This entry records density of states near the Fermi level and Fermi velocity of 9 crystals of space group P4/mmm. The values were calculated with PBE, using Elk. These calculations used structures relaxed previously with LDA. The mean atomic mass was not calculated but followed from the formula.

| crystal | DOS within 0.2 eV of the Fermi level (states/eV per atom) | mean atomic mass (u) | mean Fermi velocity (×10⁵ m/s) |
|---|---|---|---|
| NiRu | 1.3 | 79.88 | 4.04 |
| MnNi | 0.8 | 56.82 | 3.37 |
| NiSi | 0.4 | 43.39 | 4.85 |
| InAuO | 0.3 | 109.26 | 6.17 |
| LiAg | 0.3 | 57.41 | 9.40 |
| CdAg | 0.2 | 110.14 | 14.68 |
| ZnAg | 0.2 | 86.62 | 14.69 |
| InAgO | 0.2 | 79.56 | 5.70 |
| NaInO | 0.2 | 51.27 | 6.30 |

Of the crystals listed, ZnAg had the highest Fermi velocity, 14.69 ×10⁵ m/s, and MnNi the lowest Fermi velocity, 3.37 ×10⁵ m/s. Where the density of states near the Fermi level was higher, the Fermi velocity was mostly lower.

The comparison of LiAg with InAgO ran the other way. With 0.3 states/eV per atom against 0.2 states/eV per atom, LiAg had the higher density of states near the Fermi level, yet its Fermi velocity of 9.40 ×10⁵ m/s was higher than the 5.70 ×10⁵ m/s of InAgO. Crystals that contain silver, 4 in all, averaged 11.12 ×10⁵ m/s in Fermi velocity, against 4.95 ×10⁵ m/s for the remaining ones.